**Results for crystals of space group Imm2: minimum direct gaps**

I ran PBEsol calculations in Quantum ESPRESSO for 9 crystals of space group Imm2, and the table gives the resulting minimum direct gaps. The geometries used here come from an earlier relaxation with LDA. The mean atomic mass requires no calculation beyond the formula itself.

| crystal | minimum direct gap (eV) | mean atomic mass (u) |
|---|---|---|
| ScAlGaN3 | 2.02 | 30.6 |
| Ga3AsP2 | 1.49 | 57.7 |
| Al3As2P | 1.44 | 43.6 |
| Al3AsP2 | 1.43 | 36.3 |
| Ga3As2P | 1.04 | 65.0 |
| YScAlN3 | 0.96 | 33.8 |
| TaNbN2 | 0.67 | 75.5 |
| ZnCd2Te2S | 0.65 | 96.2 |
| In3AsP2 | 0.32 | 80.2 |

Crystals with a larger minimum direct gap tend to have a lower mean atomic mass, although the trend is not strict. One departure from the trend: Ga3AsP2 has a larger minimum direct gap than YScAlN3 (1.49 eV versus 0.96 eV), while its mean atomic mass is higher (57.7 u versus 33.8 u). The minimum direct gap ranges from 0.32 eV for In3AsP2 to 2.02 eV for ScAlGaN3. The 4 crystals that contain aluminium have a mean minimum direct gap of 1.46 eV, against 0.83 eV for the others. Going down the group in the series Al3AsP2 1.43 eV, Ga3AsP2 1.49 eV, In3AsP2 0.32 eV, the minimum direct gap does not change in one direction.